The table lists the net spin moment per atom and degree of spin polarisation near the Fermi level of 10 crystals that contain manganese. All values come from calculations with PBE in VASP.

```
crystal,structure,net moment per atom (μB),degree of spin polarisation (%)
MnFeMo4B4,P4/m,0.41,17.91
Mn6AlIn,Pm-3,0.48,34.18
Mn3NiN,Pm-3m,1.80,0.43
MnFe2Ni3Pd2,Pmm2,1.55,64.59
MnFeCo2Ni4,P-4m2,1.44,29.41
Mn3GaFe3Bi,P-6m2,1.45,13.09
VMnBi2,P-3m1,1.36,44.32
Mn2CuAuAs2,P-4m2,1.14,2.35
Mn2Ni3,Immm,1.69,1.84
MnFe2Co,P2/m,2.02,34.67
```

Of all entries, MnFe2Ni3Pd2 has the highest degree of spin polarisation near the Fermi level (64.59 %) and Mn3NiN the lowest degree of spin polarisation near the Fermi level (0.43 %). Knowing the net spin moment per atom of a crystal here says little about its degree of spin polarisation near the Fermi level.